### Crystals of space group Pmm2 that contain bromine: calculated lattice parameters a

The values in the table below are the lattice parameters a of 10 crystals of space group Pmm2 that contain bromine, calculated with MACE-MPA-0+D3(BJ) using MACE. I included the mean atomic mass, though it comes from the formula alone and not from the calculations.

| crystal | a (Å) | mean atomic mass (u) |
|---|---|---|
| Ti2BrN2Cl | 3.29 | 40 |
| ScNbBr2N2 | 3.46 | 54 |
| Zr2BrN2Cl | 3.56 | 54 |
| MgZnI2Br2 | 4.07 | 84 |
| MgCdI2Br2 | 4.21 | 92 |
| SrHgPBr | 4.45 | 100 |
| CdHg3Br8 | 4.16 | 113 |
| CdHg3I2Br6 | 4.25 | 121 |
| CdHg3I3Br5 | 4.31 | 125 |
| CdHg3I5Br3 | 4.32 | 132 |

The mean atomic mass follows the lattice parameter a fairly well, in the sense that crystals whose lattice parameter a is larger mostly have a higher mean atomic mass too. Not every pair fits, though. SrHgPBr has a lattice parameter a of 4.45 Å and CdHg3I2Br6 one of 4.25 Å, so SrHgPBr is the one with the larger lattice parameter a, and still its mean atomic mass of 100 u is lower than the 121 u of CdHg3I2Br6.